**Mean nearest-neighbour distance and surface energy for a set of films with (0001) faces**

PET-OMAD-S calculations performed in UPET provide the mean nearest-neighbour distance and surface energy of the 11 films with (0001) faces collected here.

```
crystal         crystal structure    film  mean nearest-neighbour distance (Å)  surface energy (J/m²)
Si3N4(0001)                P6_3/m   7.3 Å                               1.6799                    2.8
GaRu3(0001)              P6_3/mmc   4.3 Å                               2.5704                    1.9
TaGe2(0001)                P6_222   6.7 Å                               2.6584                    1.8
Cu(0001)                 P6_3/mmc  18.7 Å                               2.5150                    1.6
Sc(0001)                      hcp  10.3 Å                               3.0763                    1.2
TlMo3Te3(0001)             P6_3/m   9.1 Å                               2.7786                    0.8
WPb2(0001)                 P6_222   7.6 Å                               2.8977                    0.6
Mg3Sn(0001)              P6_3/mmc   5.2 Å                               3.1111                    0.5
Ge(0001)                 P6_3/mmc  12.4 Å                               2.8768                    0.4
Pb(0001)                      hcp   8.8 Å                               3.4433                    0.3
Na3Bi(0001)              P6_3/mmc  14.4 Å                               3.1555                    0.2
```

- A larger mean nearest-neighbour distance is, for most entries, accompanied by a lower surface energy.
- The trend does not hold for Sc(0001) and Ge(0001). Although the mean nearest-neighbour distance of Sc(0001), 3.0763 Å, is larger than that of Ge(0001), 2.8768 Å, the surface energy of Sc(0001) (1.2 J/m²) is higher than that of Ge(0001) (0.4 J/m²).
- The highest surface energy in the table belongs to Si3N4(0001) (2.8 J/m²), the lowest surface energy to Na3Bi(0001) (0.2 J/m²).